**Crystals that contain lutetium compared by elastic constant C44, elastic constant C12, elastic constant C11 and transverse speed of sound**

The table lists the elastic constant C44, elastic constant C12, elastic constant C11 and transverse speed of sound of 9 crystals that contain lutetium, calculated with MACE-MPA-0 in MACE 0.3.16.

| crystal | structure | C44 (GPa) | C12 (GPa) | C11 (GPa) | transverse speed of sound (km/s) |
|---|---|---|---|---|---|
| Lu2ScAlO6 | R3 | 84.82 | 145.40 | 311.7 | 3.35 |
| LuGa3O6 | R3 | 64.76 | 157.17 | 302.5 | 3.06 |
| LuScTi2O6 | P-3m1 | 67.03 | 179.42 | 269.7 | 3.20 |
| GdLuO3 | P3m1 | 74.90 | 154.36 | 251.4 | 1.98 |
| CaLu2CrO6 | R-3 | 36.71 | 105.74 | 249.0 | 2.77 |
| LuPdGe | P6_3mc | 44.06 | 120.57 | 188.3 | 1.95 |
| LuBi2ClO4 | P4/mmm | 14.18 | 85.81 | 155.4 | 1.91 |
| Lu2BiAs | R-3m | 52.08 | 35.61 | 104.2 | 1.91 |
| LuMg | CsCl type | 38.26 | 39.57 | 61.7 | 1.91 |

At 311.7 GPa, the elastic constant C11 of Lu2ScAlO6 is the highest. At 61.7 GPa, that of LuMg is the lowest. Where the transverse speed of sound is higher, the elastic constant C11 tends to be higher as well.

An exception: LuScTi2O6 has a higher transverse speed of sound than LuGa3O6 (3.20 km/s against 3.06 km/s), and still its elastic constant C11 of 269.7 GPa is lower than that of LuGa3O6, 302.5 GPa. Averaged over the 6 crystals that contain oxygen, the elastic constant C11 is 256.6 GPa, against 118.1 GPa for the others.